For this report I calculated the shear modulus, density and Debye temperature of 10 crystals that contain silicon with PBEsol, using the unnamed code, and the results are collected in the table.

| crystal | structure | shear modulus (GPa) | density (g/cm³) | elastic Debye temperature (K) |
|---|---|---|---|---|
| SiCO4 | C222_1 | 64.0 | 2.84 | 712.1 |
| ZnSiP2 | P-4m2 | 53.7 | 3.46 | 491.6 |
| FeSi2 | P4/mmm | 132.4 | 5.09 | 730.9 |
| Si2GeSn | Fmm2 | 32.1 | 4.07 | 317.6 |
| AgSi2P3 | Imm2 | 41.1 | 3.73 | 413.9 |
| CdCu2SiSe4 | Ama2 | 18.5 | 5.44 | 220.1 |
| SiGeSn2O8 | P2/m | 115.3 | 6.23 | 655.1 |
| HfNiSi4 | R-3m | 72.3 | 6.36 | 451.8 |
| ZrTa2MoSi2 | Fmm2 | 109.7 | 10.41 | 426.1 |
| HfSi2 | Fddd | 111.2 | 8.26 | 481.2 |

At the top of the range for Debye temperature is FeSi2 with 730.9 K, and at the bottom is CdCu2SiSe4 with 220.1 K. In general I found that a higher shear modulus goes together with a higher Debye temperature, but not in every case. I noticed at least one case that does not fit. With 109.7 GPa, the shear modulus of ZrTa2MoSi2 is higher than the 53.7 GPa of ZnSiP2, but the Debye temperature of ZrTa2MoSi2 is lower, at 426.1 K against 491.6 K.